**Computed mean nearest-neighbour distance and surface energy for films with (001) faces**

The table lists the mean nearest-neighbour distance and surface energy of 10 films with (001) faces, calculated with SevenNet-0 in SevenNet.

```json
[
  {"crystal": "RhRu(001)", "crystal structure": "C2/m", "film": "16.5 Å", "mean nearest-neighbour distance (Å)": 2.61, "surface energy (J/m²)": 2.199},
  {"crystal": "W2MoSi6(001)", "crystal structure": "Immm", "film": "19.4 Å", "mean nearest-neighbour distance (Å)": 2.59, "surface energy (J/m²)": 1.914},
  {"crystal": "HfNi(001)", "crystal structure": "Cmcm", "film": "8.1 Å", "mean nearest-neighbour distance (Å)": 2.54, "surface energy (J/m²)": 1.830},
  {"crystal": "AlPt(001)", "crystal structure": "P2_13", "film": "4.9 Å", "mean nearest-neighbour distance (Å)": 2.53, "surface energy (J/m²)": 1.165},
  {"crystal": "Fe3Ni4(001)", "crystal structure": "C2/m", "film": "17.4 Å", "mean nearest-neighbour distance (Å)": 2.40, "surface energy (J/m²)": 1.463},
  {"crystal": "Co2SiGe(001)", "crystal structure": "P2_1", "film": "13.5 Å", "mean nearest-neighbour distance (Å)": 2.31, "surface energy (J/m²)": 1.377},
  {"crystal": "NaLuO2(001)", "crystal structure": "I4_1/amd", "film": "7.5 Å", "mean nearest-neighbour distance (Å)": 2.20, "surface energy (J/m²)": 0.805},
  {"crystal": "HfN(001)", "crystal structure": "rock salt", "film": "6.8 Å", "mean nearest-neighbour distance (Å)": 2.19, "surface energy (J/m²)": 1.330},
  {"crystal": "Ti2C(001)", "crystal structure": "Fd-3m", "film": "4.3 Å", "mean nearest-neighbour distance (Å)": 2.06, "surface energy (J/m²)": 1.774},
  {"crystal": "ZrTiO4(001)", "crystal structure": "P2/c", "film": "7.6 Å", "mean nearest-neighbour distance (Å)": 1.94, "surface energy (J/m²)": 0.938}
]
```

Among these crystals, the mean nearest-neighbour distance is largest for RhRu(001) (2.61 Å) and smallest for ZrTiO4(001) (1.94 Å). Ordered by mean nearest-neighbour distance, the crystals fall roughly into the same order of surface energy. The trend does not hold for AlPt(001) relative to Ti2C(001). The mean nearest-neighbour distance is larger for AlPt(001) (2.53 Å) than for Ti2C(001) (2.06 Å), while the surface energy is lower for AlPt(001) (1.165 J/m²) than for Ti2C(001) (1.774 J/m²). HfNi(001) and AlPt(001) are almost alike in mean nearest-neighbour distance, at 2.54 Å and 2.53 Å, while their values of surface energy, 1.830 J/m² and 1.165 J/m², are well apart.